None of the numbers below were measured. The maximum shift of a host atom and outward shift of the neighbours of these 14 point defects in crystals that contain aluminium were calculated with SevenNet-l3i5 in SevenNet 0.13.0.

| crystal | crystal structure | defect | max. shift of a host atom (Å) | mean outward shift of neighbours (Å) |
|---|---|---|---|---|
| Ga3AlAs4 | Cm | Ga-on-Al antisite, cell of 32 atoms | 0.0 | 0.008 |
| BaAlCdSi2 | P3m1 | Si vacancy (next to 1 Al and 3 Cd), cell of 29 atoms | 0.1 | -0.054 |
| AlAs | zinc blende | Al-on-As antisite, cell of 32 atoms | 0.1 | 0.093 |
| YAlO3 | Imma | O vacancy (5-fold site), cell of 39 atoms | 0.1 | -0.102 |
| CaAl2 | cubic Laves | Ca-on-Al antisite, cell of 24 atoms | 0.1 | 0.112 |
| LaAlO3 | R-3c | O vacancy, cell of 39 atoms | 0.1 | -0.119 |
| GaAl3As4 | P-43m | Al vacancy, cell of 31 atoms | 0.2 | -0.231 |
| AlIn5N6 | P3m1 | In vacancy (site 4 of 5), cell of 35 atoms | 0.2 | 0.228 |
| GaAlN2 | Cm | N vacancy (site 4 of 6), cell of 23 atoms | 0.3 | -0.114 |
| Al7As6P | R3m | As vacancy (site 4 of 6), cell of 41 atoms | 0.4 | -0.321 |
| AlGa4As2P3 | Imm2 | P vacancy (next to 2 Al and 2 Ga), cell of 29 atoms | 0.4 | -0.126 |
| AlSb | zinc blende | Sb vacancy, cell of 31 atoms | 0.7 | -0.668 |
| AlBSbN | R3m | Sb vacancy, cell of 27 atoms | 1.0 | -0.584 |
| Al2GaIn3As6 | P3m1 | Al vacancy (site 2 of 2), cell of 35 atoms | 1.9 | -0.542 |

Look down the table and a trend appears: crystals whose outward shift of the neighbours is larger usually have a maximum shift of a host atom that is smaller. The In vacancy in AlIn5N6 and the Si vacancy in BaAlCdSi2 go against this trend. The In vacancy in AlIn5N6 has the larger outward shift of the neighbours (0.228 Å against -0.054 Å), yet its maximum shift of a host atom is larger, at 0.2 Å against 0.1 Å. The In vacancy in AlIn5N6 has the largest outward shift of the neighbours in the table, at 0.228 Å, and the Sb vacancy in AlSb the smallest, at -0.668 Å.